Calculations with PBE in Quantum ESPRESSO gave the volume per atom and density of the 11 crystals of space group I-42d listed here. The mean atomic mass was not a result of the calculations. It followed directly from the formula.

| crystal | volume per atom (Å³) | density (g/cm³) | mean atomic mass (u) |
|---|---|---|---|
| ZnCdTe2 | 32.736 | 5.491 | 108.25 |
| ZnGeP2 | 20.453 | 4.059 | 49.99 |
| InAgS2 | 25.223 | 4.721 | 71.70 |
| SiO2 | 15.531 | 2.141 | 20.03 |
| GaAgTe2 | 31.695 | 5.669 | 108.20 |
| SnS2 | 30.885 | 3.277 | 60.94 |
| AgGaS2 | 22.162 | 4.528 | 60.43 |
| ZrHf3O8 | 14.384 | 7.260 | 62.89 |
| LiPN2 | 9.516 | 2.876 | 16.48 |
| SiS2 | 23.186 | 2.201 | 30.74 |
| GeS2 | 25.440 | 2.975 | 45.58 |

As a tendency, the mean atomic mass was higher for crystals with a larger volume per atom. SiS2 and ZrHf3O8 did not follow this tendency. SiS2 had the larger volume per atom of the two (23.186 Å³ against 14.384 Å³), but its mean atomic mass of 30.74 u was lower than the 62.89 u of ZrHf3O8. For SiS2 23.186 Å³, GeS2 25.440 Å³, SnS2 30.885 Å³, in which one element moved down its group, the volume per atom went up at every step. Of all entries, the volume per atom of ZnCdTe2 was largest (32.736 Å³), and that of LiPN2 was smallest (9.516 Å³). Slightly too large volumes, and therefore slightly too low densities, are usual for PBE.